### Table of effective electron mass and lattice parameter a for crystals of space group P3m1

Listed below are the calculated effective electron mass and lattice parameter a of 10 crystals of space group P3m1. The calculations were done with rSCAN in GPAW. The mean atomic mass is given for reference. It depends only on the formula and was not computed.

```
crystal   electron mass (mₑ)  a (Å)  mean atomic mass (u)
Al2CS                  0.391  3.434                 24.51
AlGa3P4                0.297  3.861                 45.01
AlBSbP                 0.266  3.759                 47.63
InBSbP                 0.266  3.891                 69.59
MgZn2O3                0.254  3.221                 33.84
MgZn2S3                0.213  3.863                 41.87
MgZnSe2                0.167  4.094                 61.91
MgZn2Se3               0.146  4.061                 65.33
MgZn2Te3               0.129  4.390                 89.64
In3AsP2                0.047  4.217                 80.22
```

In most cases, a larger lattice parameter a goes together with a smaller effective electron mass. AlGa3P4 is an exception to this trend: its lattice parameter a is larger than that of MgZn2O3 (3.861 Å against 3.221 Å), yet its effective electron mass is larger (0.297 mₑ against 0.254 mₑ).